Computed electron affinity, minimum direct gap and ionisation energy of films with (10-10) faces

For 8 films with (10-10) faces, the table gives the electron affinity, minimum direct gap and ionisation energy. These values come from calculations with PBEsol, carried out in VASP. The geometry of each crystal comes from an earlier relaxation with PBE.

| crystal | crystal structure | film | electron affinity (eV) | minimum direct gap (eV) | ionisation energy (eV) |
|---|---|---|---|---|---|
| Cs2BrCl(10-10) | R-3m | 7.4 Å | 1.37 | 3.7 | 5.068 |
| ZnSe(10-10) | wurtzite | 7.0 Å | 3.99 | 1.8 | 5.757 |
| CdSe(10-10) | wurtzite | 7.6 Å | 4.46 | 1.3 | 5.755 |
| CuCl(10-10) | wurtzite | 13.3 Å | 4.31 | 1.1 | 5.395 |
| B6As2PN3(10-10) | P31m | 8.9 Å | 4.24 | 0.9 | 4.538 |
| Pb6SeS5(10-10) | P-3m1 | 11.1 Å | 4.12 | 0.8 | 4.926 |
| SiGe(10-10) | wurtzite | 10.3 Å, H-capped | 3.64 | 0.8 | 4.405 |
| BaLiBi(10-10) | P-62m | 21.8 Å | 2.22 | 0.4 | 2.638 |

- The minimum direct gap spans from 0.4 eV for BaLiBi(10-10) up to 3.7 eV for Cs2BrCl(10-10).
- On the whole, crystals with a higher ionisation energy also have a larger minimum direct gap, though the pattern is not without exceptions.
- One exception is CdSe(10-10) compared with Cs2BrCl(10-10). Although the ionisation energy of CdSe(10-10) is higher, at 5.755 eV against 5.068 eV, its minimum direct gap of 1.3 eV is smaller than the 3.7 eV of Cs2BrCl(10-10).